Crystals that contain lead: mean nearest-neighbour distance, effective hole mass and density

This brief covers 11 crystals that contain lead. For each, it gives mean nearest-neighbour distance, effective hole mass and density. The values come from PBE calculations run in VASP 6.6.1. PBE typically overestimates volumes a little. This makes densities slightly low.

| crystal | structure | mean nearest-neighbour distance (Å) | hole mass (mₑ) | density (g/cm³) |
|---|---|---|---|---|
| HfSi2PbO8 | Pmmm | 1.91 | 2.19 | 7.15 |
| ZrTi2Pb3O9 | Cmm2 | 2.02 | 0.59 | 7.43 |
| TaNbAl2Pb4O12 | I4/mmm | 2.11 | 0.48 | 8.92 |
| HfSn2Pb3O9 | P4/mmm | 2.23 | 1.72 | 9.25 |
| Pb4BiSb3O14 | R-3m | 2.24 | 4.38 | 8.26 |
| Hg4PbS5 | Imm2 | 2.62 | 1.70 | 6.77 |
| HgPbSe2 | P3m1 | 2.78 | 0.59 | 6.62 |
| Cd3Pb3Te4Se2 | P3m1 | 2.88 | 0.38 | 5.70 |
| SnPb2Te2Se | Imm2 | 3.04 | 0.23 | 7.17 |
| Cs2Pb2Br3Cl3 | Amm2 | 3.08 | 0.27 | 4.36 |
| CsPbI3 | cubic perovskite | 3.47 | 0.16 | 4.55 |

Pb4BiSb3O14 has the largest effective hole mass in the table: 4.38 mₑ. CsPbI3 has the smallest: 0.16 mₑ. Sorting by mean nearest-neighbour distance roughly reverses the order by effective hole mass. The crystals with a larger mean nearest-neighbour distance mostly show a smaller effective hole mass. Pb4BiSb3O14 and ZrTi2Pb3O9 form an exception. Pb4BiSb3O14 has a larger mean nearest-neighbour distance (2.24 Å against 2.02 Å). Its effective hole mass is larger all the same (4.38 mₑ against 0.59 mₑ). A mean effective hole mass of 1.87 mₑ holds for the 5 crystals that contain oxygen. The remaining ones average 0.55 mₑ. Compare HfSn2Pb3O9 and Pb4BiSb3O14. Their mean nearest-neighbour distances are 2.23 Å and 2.24 Å, nearly equal. Their effective hole masses are 1.72 mₑ and 4.38 mₑ, clearly apart.